# Elastic constant C12 and elastic constant C13 across a set of crystals of space group I4_1/amd

Using Quantum ESPRESSO 7.5 with PBE, the elastic constant C12 and elastic constant C13 were calculated for 6 crystals of space group I4_1/amd. The table below shows what came out. The mean atomic mass is given for reference. It follows from the formula and is not something the calculations produce.

```
crystal  mean atomic mass (u)  C12 (GPa)  C13 (GPa)
YTaO4                   55.64       67.3       80.7
NaLuO2                  57.49       81.2       63.4
NaLaO2                  48.47       84.9       61.9
HfO2                    70.16       95.4      134.5
ZrO2                    41.07      104.4      134.3
SiO2                    20.03      107.3      137.3
```

The crystal with the highest elastic constant C13 is SiO2 (137.3 GPa), and the one with the lowest elastic constant C13 is NaLaO2 (61.9 GPa). There is a tendency in the table: where the elastic constant C12 is higher, the elastic constant C13 is usually higher as well. It is a tendency, not a strict law, so some crystals may not follow it. NaLaO2 does not follow this pattern. Its elastic constant C12 of 84.9 GPa is higher than the 67.3 GPa of YTaO4, yet its elastic constant C13, 61.9 GPa, is lower than that of YTaO4 (80.7 GPa).